### Defect formation energy and density of states near the Fermi level of point defects in crystals that contain zirconium

Here are defect formation energy and density of states near the Fermi level of 10 point defects in crystals that contain zirconium. Every number comes from a PBE calculation in VASP.

```
crystal     crystal structure                                                                   defect  defect formation energy (eV)  DOS within 0.4 eV of the Fermi level (states/eV per atom)
ZrMo2             cubic Laves                                      Mo-on-Zr antisite, cell of 24 atoms                          1.81                                                      0.721
Zr2HfTiN4                Pmm2                                      Zr-on-Ti antisite, cell of 32 atoms                         -0.40                                                      0.293
ZrN                      Cmcm  N vacancy, +2.25% biaxial strain in the (10-10) plane, cell of 31 atoms                         -0.19                                                      0.343
Zr                        hcp                                         N interstitial, cell of 37 atoms                         -3.74                                                      1.060
ZrNb3C4                  R-3m                                         B interstitial, cell of 33 atoms                          3.20                                                      0.323
ZrAl3                  I4/mmm                                         B interstitial, cell of 33 atoms                          1.52                                                      0.315
Zr2CS                P6_3/mmc                                       Zr-on-C antisite, cell of 32 atoms                          9.70                                                      0.332
Zr2As3P                    Pm                               As vacancy (site 5 of 6), cell of 23 atoms                          2.27                                                      0.313
ZrTi2O                   Cmmm                                             Ti vacancy, cell of 31 atoms                          1.84                                                      0.776
ZrTiAl2Sb2               F222                                             Ti vacancy, cell of 35 atoms                          2.31                                                      0.539
```

Of all entries, the N interstitial in Zr has the highest density of states near the Fermi level, at 1.060 states/eV per atom. The Zr-on-Ti antisite in Zr2HfTiN4 has the lowest, at 0.293 states/eV per atom. Density of states near the Fermi level and defect formation energy show no clear relation in this table. Defect energies are for neutral defects, with atoms exchanged with the pure elements.